This table covers 10 films with (110) faces. Listed are maximum atomic spin moment and mean nearest-neighbour distance, calculated at the PBEsol level with GPAW.

```
crystal	crystal structure	film	max. spin moment of an atom (μB)	mean nearest-neighbour distance (Å)
MnAl(110)	P4/mmm	7.7 Å	2.63	2.56
Co3Pd(110)	Pmmm	4.1 Å	1.88	2.39
Ni3Pt(110)	P4/mmm	7.4 Å	0.78	2.41
MnAlAu2(110)	Heusler	6.7 Å	3.88	2.71
MnRh2Sn(110)	Heusler	6.6 Å	3.81	2.61
GaFe3(110)	–	8 Å, Fe at the surface	2.47	2.43
VNiSi(110)	half-Heusler	5.7 Å	0.46	2.30
AlFe(110)	CsCl type	4.0 Å	2.07	2.54
MnCdCoSi(110)	P4mm	3.9 Å	3.11	2.44
LiTiFePt(110)	F-43m	8.3 Å	2.50	2.49
```

At the top of the mean nearest-neighbour distance range is MnAlAu2(110) with 2.71 Å. At the bottom is VNiSi(110) with 2.30 Å. Maximum atomic spin moment and mean nearest-neighbour distance tend to rise together: where maximum atomic spin moment is larger, mean nearest-neighbour distance is usually larger. MnCdCoSi(110) and AlFe(110) do not fit this pattern. Maximum atomic spin moment is larger for MnCdCoSi(110) (3.11 μB against 2.07 μB), while its mean nearest-neighbour distance is smaller (2.44 Å against 2.54 Å).